Each row is one of 10 point defects in crystals that contain manganese. The columns give the defect formation energy, maximum atomic spin moment, density of states near the Fermi level and outward shift of the neighbours. These are calculated values, obtained with PBE in the unnamed code.

```
crystal    crystal structure                                                             defect  defect formation energy (eV)  max. spin moment of an atom (μB)  DOS within 0.4 eV of the Fermi level (states/eV per atom)  mean outward shift of neighbours (Å)
TiMn2B6                 R-3m                                        B vacancy, cell of 35 atoms                          0.89                              2.07                                                      0.407                                 -0.04
MnFeNi                  I4mm                                Ni-on-Mn antisite, cell of 54 atoms                         -0.25                              2.62                                                      1.147                                 -0.01
MnIn2FeO6              P-6m2                         O vacancy (next to 3 Fe), cell of 29 atoms                          2.80                              3.15                                                      0.281                                  0.20
MnTe               NiAs type                                       Te vacancy, cell of 35 atoms                          2.03                              4.05                                                      0.376                                  0.32
MnNiP                  P-62m                                 P-on-Mn antisite, cell of 27 atoms                          2.51                              2.25                                                      0.655                                  0.03
MnHg               CsCl type                                Hg-on-Mn antisite, cell of 32 atoms                         -0.03                              3.87                                                      0.615                                  0.08
MnCo2Ni                 Pmm2  Ni-on-Co antisite (next to 6 Co, 4 Mn and 2 Ni), cell of 32 atoms                         -0.21                              2.42                                                      1.407                                  0.01
VMnO4                 Pmn2_1                 O vacancy (next to 2 Mn and 1 V), cell of 23 atoms                          2.71                              2.79                                                      0.396                                  0.11
LaMn2Si2              I4/mmm                                Si-on-Mn antisite, cell of 25 atoms                          0.56                              2.11                                                      0.691                                  0.11
LuMnCoSi2              I-4m2                                       Co vacancy, cell of 24 atoms                          2.26                              1.97                                                      0.729                                 -0.08
```

Sorting by outward shift of the neighbours roughly sorts by maximum atomic spin moment too. Crystals with a larger outward shift of the neighbours mostly have a larger maximum atomic spin moment. Compare the Si-on-Mn antisite in LaMn2Si2 and the Ni-on-Mn antisite in MnFeNi. The Si-on-Mn antisite in LaMn2Si2 has the larger outward shift of the neighbours, 0.11 Å against -0.01 Å. But its maximum atomic spin moment is smaller, 2.11 μB against 2.62 μB. The Te vacancy in MnTe has the largest outward shift of the neighbours in the table, 0.32 Å. The Co vacancy in LuMnCoSi2 has the smallest outward shift of the neighbours, -0.08 Å.